For 16 crystals of space group I-4m2 I calculated the elastic constants C44 with PBEsol, using VASP 6.6.1. The results are in the table. The mean atomic mass was derived from the formula rather than from the runs.

```
crystal    mean atomic mass (u)  C44 (GPa)
AlIn2Sb3                  103.7         30
Cd2HgSe2S                 102.6         22
In2BSb3                   101.0         29
Al2GaSb3                   81.5         37
Zn2CdSe3                   80.0         31
AlIn2As2N                  70.1         42
NaLu2CuO4                  62.6         56
Zn2CdS3                    56.6         37
YFeNiSi2                   51.9        113
Al2InAsP2                  50.9         51
Al2GaAs2P                  50.8         55
TiNbAl2                    48.7         68
Zn2CdO3                    48.5         40
Al2GaAs2N                  47.9         58
Al2InN3                    35.1        123
B3AsN2                     22.6        250
```

There was a general tendency for a higher elastic constant C44 to go with a lower mean atomic mass. One exception was NaLu2CuO4: its elastic constant C44 was higher than that of Zn2CdO3 (56 GPa against 40 GPa), yet its mean atomic mass was higher (62.6 u against 48.5 u). AlIn2As2N and Zn2CdS3 broke the trend as well: AlIn2As2N had the higher elastic constant C44 (42 GPa against 37 GPa), yet its mean atomic mass was higher than that of Zn2CdS3 (70.1 u against 56.6 u). Averaged over the 4 crystals that contain nitrogen, the elastic constant C44 was 118 GPa. For the others the mean was 47 GPa.